Calculations with SevenNet-l3i5 in SevenNet gave the formation energy, maximum zone-centre phonon frequency without LO shift, density and mean nearest-neighbour distance of 13 crystals of two elements, which are listed here.

```
crystal           formation energy (eV/atom)  max. phonon at Γ, no LO shift (cm⁻¹)  density (g/cm³)  mean nearest-neighbour distance (Å)
CrPb2 (P6_222)                         0.468                                   111             9.94                               3.2363
Ru4W (I4/m)                            0.020                                   172            13.56                               2.7193
FePt (CsCl type)                      -0.172                                   208            14.48                               2.6536
ZrS2 (fluorite)                       -1.294                                   227             4.12                               2.7290
TaAl (P4/mmm)                         -0.280                                   266            10.30                               2.8690
Fe7Ni (Fm-3m)                          0.008                                   276             8.04                               2.5417
Co6Cu (Cmcm)                           0.168                                   334             8.62                               2.3218
Al7Pd3 (Im-3m)                        -0.588                                   385             4.95                               2.5861
CdO (wurtzite)                        -1.013                                   421             6.23                               2.2285
ZrN (rock salt)                       -1.718                                   452             7.11                               2.3073
BeCl2 (P3_121)                        -1.414                                   558             2.03                               2.0345
Si7C5 (P3m1)                           0.401                                   897             3.03                               1.8807
Si3N4 (P31c)                          -1.135                                  1002             3.12                               1.7395
```

Across the table, the maximum zone-centre phonon frequency without LO shift generally falls as the mean nearest-neighbour distance rises. The tendency does not hold for TaAl and Ru4W. The mean nearest-neighbour distance of TaAl is larger, 2.8690 Å against 2.7193 Å, but its maximum zone-centre phonon frequency without LO shift, 266 cm⁻¹, is higher than that of Ru4W, 172 cm⁻¹. Si3N4 shows the highest maximum zone-centre phonon frequency without LO shift, 1002 cm⁻¹, while CrPb2 shows the lowest maximum zone-centre phonon frequency without LO shift, 111 cm⁻¹.